Calculated distance to the site's neighbours and density of states near the Fermi level of point defects in crystals that contain niobium

For 10 point defects in crystals that contain niobium, the distance to the site's neighbours and density of states near the Fermi level were calculated with r2SCAN, using VASP 6.6.1, and are collected in the table.

| crystal | crystal structure | defect | mean distance to neighbours (Å) | DOS within 0.4 eV of the Fermi level (states/eV per atom) |
|---|---|---|---|---|
| Nb2AsC | P6_3/mmc | 25% N | 2.20 | 0.384 |
| NbN | WC type | 12.5% Ta | 2.22 | 0.092 |
| TaNbC2 | P-3m1 | 25% Sb | 2.24 | 0.344 |
| HfNbCN | R3m | B-doped, cell of 28 atoms | 2.27 | 0.294 |
| TaNb3C2N2 | Pmm2 | 12.5% O | 2.28 | 0.484 |
| HfTiNbC3 | P3m1 | 25% Zr | 2.30 | 0.245 |
| Nb4P3C | P3m1 | 16.7% S | 2.62 | 0.468 |
| Nb3Ga2 | P4/mbm | Sc-doped, cell of 30 atoms | 2.73 | 0.462 |
| Nb | bcc | V-doped, cell of 32 atoms | 2.81 | 1.392 |
| Nb2AlC | R-3m | 25% Ga | 3.01 | 0.503 |

Of the listed crystals, Nb2AlC with 25% Ga has the largest distance to the site's neighbours, at 3.01 Å, and Nb2AsC with 25% N the smallest, at 2.20 Å. Where the density of states near the Fermi level is higher, the distance to the site's neighbours is usually larger too.

One exception is given by Nb2AsC with 25% N and HfTiNbC3 with 25% Zr, with values of density of states near the Fermi level of 0.384 states/eV per atom and 0.245 states/eV per atom and values of distance to the site's neighbours of 2.20 Å and 2.30 Å. Here the crystal with the higher density of states near the Fermi level, Nb2AsC with 25% N, has the smaller distance to the site's neighbours. A mean distance to the site's neighbours of 2.26 Å is found for the 3 crystals that contain nitrogen. For the others, the mean is 2.56 Å.